# Computed maximum atomic spin moments of crystals that contain tellurium

We run LDA calculations in GPAW on 12 crystals that contain tellurium and collect their maximum atomic spin moments in the table below. We don't relax the structures in these runs. That step uses rev-vdW-DF2, a different method, and happens first. One column is not a calculated result: the mean atomic mass, which we read off the formula.

| crystal | structure | max. spin moment of an atom (μB) | mean atomic mass (u) |
|---|---|---|---|
| ReWTe4 | P-3m1 | 0.00 | 146.7 |
| Re4Te6SeS | P3m1 | 0.00 | 135.1 |
| CeTe3 | Cmcm | 0.67 | 130.7 |
| Lu2MnGeTe5 | P3m1 | 4.04 | 123.9 |
| V2W2Te5Se3 | P3m1 | 0.68 | 112.0 |
| VPtTe2Se2 | P3m1 | 1.41 | 109.9 |
| VWTe2Se2 | P3m1 | 0.60 | 108.0 |
| ReMoTeSe3 | P3m1 | 0.00 | 107.8 |
| VMo3Te7S | P3m1 | 0.63 | 105.3 |
| VCrTe4 | P-6m2 | 0.70 | 102.2 |
| VTe2 | P6_3mc | 0.00 | 102.0 |
| HfVTe2S2 | P2/m | 1.06 | 91.5 |

Knowing the mean atomic mass of a crystal here tells us little about its maximum atomic spin moment.

Whether all of these crystals can be made is something these calculations do not show. A few exist only on paper.